For 6 crystals of space group R3m that contain chlorine, we calculated the band gap and mean nearest-neighbour distance with r2SCAN+rVV10, using VASP. The results are collected in the table. The mean atomic mass follows from the formula of each crystal, so it is not a calculated result.

```
crystal    band gap (eV)  mean atomic mass (u)  mean nearest-neighbour distance (Å)
LiYPCl             2.240                 40.57                               2.6686
NbSbN2Cl2          0.000                 52.26                               2.3147
CsGeCl3            1.965                 62.38                               2.6621
ScInAsCl           1.456                 67.54                               2.6223
PdBrCl             0.000                 73.92                               2.5572
CsPbCl3            2.333                 89.29                               3.0459
```

If you compare the band gap and the mean nearest-neighbour distance column, you will see that a larger band gap mostly goes with a larger mean nearest-neighbour distance. The mean nearest-neighbour distance ranges from 2.3147 Å for NbSbN2Cl2 to 3.0459 Å for CsPbCl3.